For 10 gallium-doped crystals, we calculated the distance to the site's neighbours and gap between filled and empty levels with PBE, using VASP 6.6.1, and gathered the results in the table.

| crystal | crystal structure | defect | mean distance to neighbours (Å) | gap between filled and empty levels (eV) |
|---|---|---|---|---|
| ZrSiC2 | P3m1 | Ga-doped, cell of 36 atoms | 2.119 | 0.000 |
| Sc2Al2InN5 | R-3m | Ga-doped, cell of 40 atoms | 2.158 | 0.899 |
| CdI2 | – | Ga-doped, sheet, cell of 36 atoms | 3.022 | 0.179 |
| MgZnSiO4 | Imma | Ga-doped, cell of 28 atoms | 1.883 | 0.000 |
| InF3 | R-3c | Ga-doped, cell of 32 atoms | 1.942 | 3.789 |
| In4AsP3 | R3m | Ga-doped, cell of 32 atoms | 2.455 | 0.051 |
| InP | zinc blende | Ga-doped, cell of 32 atoms | 2.424 | 0.482 |
| LiSi2N3 | Cmc2_1 | Ga-doped, cell of 36 atoms | 1.914 | 0.000 |
| Sn2Pb3SeS4 | Cm | Ga-doped, cell of 30 atoms | 2.901 | 0.000 |
| HgTe | P3_221 | Ga-doped, cell of 24 atoms | 2.676 | 0.000 |

Among the 4 crystals that contain indium, the mean gap between filled and empty levels is 1.305 eV. The remaining crystals average 0.030 eV. Whatever the gap between filled and empty levels, the distance to the site's neighbours seems to go its own way in this table.